We calculated the lattice parameter a and band gap for 12 crystals of space group I-4 with SG4 in VASP. The results are given in the table. The mean atomic mass needed no calculation of the kind described above, since it followed from the formula alone.

| crystal | a (Å) | mean atomic mass (u) | band gap (eV) |
|---|---|---|---|
| CuAgHgSnSe4 | 5.96 | 101 | 0.000 |
| Al2InAgTe4 | 7.36 | 98 | 0.000 |
| Al2CuAgTe4 | 6.12 | 92 | 1.101 |
| NaAl2AgTe4 | 6.60 | 87 | 1.467 |
| LiAl2AgTe4 | 6.30 | 85 | 1.825 |
| TlCu2BSe4 | 5.47 | 82 | 0.000 |
| CdCu2GeSe4 | 5.65 | 79 | 0.000 |
| Cu2ZnSnSe4 | 5.66 | 78 | 0.000 |
| ZnCu2GeSe4 | 5.56 | 73 | 0.000 |
| InCu2BSe4 | 5.46 | 71 | 0.606 |
| MgCu2GeSe4 | 5.60 | 67 | 0.190 |
| Cu2ZnSnS4 | 5.37 | 55 | 0.177 |

The table showed a tendency for the lattice parameter a to be larger in crystals whose mean atomic mass was higher. One exception was CuAgHgSnSe4. Its mean atomic mass of 101 u was higher than the 87 u of NaAl2AgTe4, but its lattice parameter a of 5.96 Å was smaller than the 6.60 Å of NaAl2AgTe4.